**Volume per atom and band gap across a set of crystals that contain lead**

For 14 crystals that contain lead, we calculated the volume per atom and band gap with rSCAN, running GPAW. Here is what came out.

| crystal | structure | volume per atom (Å³) | band gap (eV) |
|---|---|---|---|
| AgPb | CsCl type | 23.77 | 0.0 |
| MgZn2Pb3Te6 | P3m1 | 37.27 | 0.5 |
| PbBi | P4/mmm | 31.77 | 0.0 |
| Cu2PbS2 | I4/mmm | 17.90 | 0.3 |
| CdPbTe2 | P3m1 | 40.78 | 1.0 |
| GePb | zinc blende | 31.87 | 0.0 |
| Ba3PbO | Pm-3m | 33.45 | 0.0 |
| GePb | wurtzite | 31.72 | 0.0 |
| AlPbS2F | P4/mmm | 17.46 | 0.7 |
| Ag3Pb | Fm-3m | 20.08 | 0.0 |
| MgSnPbTe3 | P3m1 | 31.32 | 0.3 |
| LiPd2Pb | Heusler | 16.70 | 0.0 |
| AgPb3 | Fm-3m | 27.73 | 0.0 |
| ZrAl2PbO6 | I-42m | 10.34 | 2.2 |

Knowing the band gap of a crystal in this table tells us little about its volume per atom. CdPbTe2 comes out on top for volume per atom with 40.78 Å³, while ZrAl2PbO6 sits at the bottom with 10.34 Å³.